# Calculated minimum direct gaps of crystals of two elements

The data set covers 8 crystals of two elements. Their minimum direct gaps are computed values, from HSE06 calculations run in VASP 6.6.1. Geometry relaxation was done separately with PBEsol, and the resulting structures were used as they stood. The column giving mean atomic mass is obtained from each formula and is not an outcome of the calculations.

```
crystal           mean atomic mass (u)  minimum direct gap (eV)
AgCl (wurtzite)                  71.66                     2.66
LiI (rock salt)                  66.92                     5.53
SrCl2 (fluorite)                 52.84                     6.82
SiO2 (P6_222)                    20.03                     7.64
ZrO2 (P2_1/c)                    41.07                     5.29
AlSb (Pa-3)                      74.37                     0.53
CuBr (Pa-3)                      71.72                     1.77
KF (rock salt)                   29.05                     8.36
```

On the whole, mean atomic mass and minimum direct gap move in opposite directions: where the mean atomic mass is higher, the minimum direct gap tends to be smaller. One counter-example is LiI, whose mean atomic mass of 66.92 u is higher than the 41.07 u of ZrO2. Even so, its minimum direct gap is larger, at 5.53 eV compared with 5.29 eV.